**Calculated mean nearest-neighbour distance, density of states near the Fermi level and density of crystals of space group P4/nmm that contain phosphorus**

We calculated the mean nearest-neighbour distance, density of states near the Fermi level and density of 9 crystals of space group P4/nmm that contain phosphorus with PBEsol in the unnamed code, and the table summarizes the results. Keep in mind that the mean atomic mass is taken from the formula and is not an outcome of the calculations.

| crystal | mean atomic mass (u) | mean nearest-neighbour distance (Å) | DOS within 0.2 eV of the Fermi level (states/eV per atom) | density (g/cm³) |
|---|---|---|---|---|
| Lu2BiP | 147.5 | 2.6914 | 0.2 | 8.974 |
| SrSnP | 79.1 | 2.6434 | 0.3 | 4.749 |
| LaNiBP | 59.8 | 2.2193 | 0.3 | 6.212 |
| LaNiPO | 61.1 | 2.2889 | 0.4 | 6.330 |
| LiSnP | 52.2 | 2.4727 | 0.4 | 4.049 |
| NaSnP | 57.6 | 2.7663 | 0.5 | 3.641 |
| LiFeP | 31.3 | 2.3246 | 0.5 | 4.024 |
| NaMnP | 36.3 | 2.4712 | 0.5 | 3.746 |
| YAlPt2P | 107.4 | 2.5620 | 0.7 | 10.182 |

Of all the crystals listed, YAlPt2P has the highest density, at 10.182 g/cm³. The lowest value belongs to NaSnP, at 3.641 g/cm³. The density and the mean atomic mass tend to go together in this table: a higher density usually comes with a higher mean atomic mass. The trend does not hold for LiFeP and NaSnP. The density is 4.024 g/cm³ for LiFeP and 3.641 g/cm³ for NaSnP, while the mean atomic mass is 31.3 u and 57.6 u respectively, so the mean atomic mass of LiFeP is lower. It may seem surprising that NaSnP is less dense than LiFeP although its atoms are heavier. The explanation is that they take up more room, 26.25 Å³ per atom against 12.90 Å³, and density is the mean atomic mass divided by the volume per atom. Of the crystals in the table, 3 contain tin. Their mean density is 4.146 g/cm³, while the others average 6.578 g/cm³.